Crystals that contain beryllium: minimum direct gap, effective hole mass and effective electron mass

The following table gathers 8 crystals that contain beryllium, together with their minimum direct gap, effective hole mass and effective electron mass as calculated at the LDA level in SIESTA. These results do not establish that every crystal listed can be made, and some of them exist only on paper.

\begin{tabular}{lrrr}
\hline
crystal & minimum direct gap (eV) & hole mass (mₑ) & electron mass (mₑ) \\
\hline
BeCd2HgSe4 (Pmm2) & 0.5 & 0.159 & 0.068 \\
BeCd2HgTe4 (Pmm2) & 0.7 & 0.162 & 0.073 \\
BeCd2Se3 (P3m1) & 1.0 & 0.237 & 0.102 \\
BeHgS2 (P3m1) & 0.7 & 0.312 & 0.123 \\
Mg3BeHg3S7 (R3m) & 0.7 & 0.338 & 0.129 \\
Mg2ZnBeTe4 (R3m) & 1.9 & 0.348 & 0.140 \\
ZnBeS2 (P-6m2) & 1.8 & 0.488 & 0.269 \\
Be2PI (P3m1) & 3.0 & 0.502 & 0.700 \\
\hline
\end{tabular}

As for the minimum direct gap, the two ends of the range are marked by Be2PI with 3.0 eV and by BeCd2HgSe4 with 0.5 eV. There is a general tendency in the table for the minimum direct gap to increase as the effective electron mass increases. Contrary to this tendency, Mg3BeHg3S7 has a larger effective electron mass than BeCd2Se3 (0.129 mₑ against 0.102 mₑ), while its minimum direct gap is smaller (0.7 eV against 1.0 eV). Grouping the crystals gives the following means for the minimum direct gap: 0.6 eV for the 4 that contain mercury, and 1.9 eV for the remainder.